Crystals that contain sulfur: minimum direct gaps

We calculate the minimum direct gaps of 8 crystals that contain sulfur with MS0, using VASP, and collect the results in the table below. All crystal structures are relaxed beforehand with HSE06. The mean atomic mass is fixed by the formula and needs no calculation.

| crystal | structure | mean atomic mass (u) | minimum direct gap (eV) |
|---|---|---|---|
| BeAg2SnS4 | I-4 | 59.0 | 1.4 |
| ZnGaAsS | R3m | 60.5 | 1.3 |
| Mg2CdSeS2 | Cmc2_1 | 50.7 | 3.1 |
| GeS2 | I-42d | 45.6 | 3.4 |
| YS2 | C2/m | 51.0 | 2.8 |
| InAg2BS4 | I-4 | 58.7 | 1.7 |
| Ga4CdSb4S | R3m | 91.0 | 0.2 |
| Ag3AsS4 | Pmn2_1 | 65.8 | 0.9 |

Of all crystals listed, GeS2 shows the largest minimum direct gap, at 3.4 eV, while Ga4CdSb4S shows the smallest, at 0.2 eV. Without a single exception, the sequence by minimum direct gap inverts the sequence by mean atomic mass.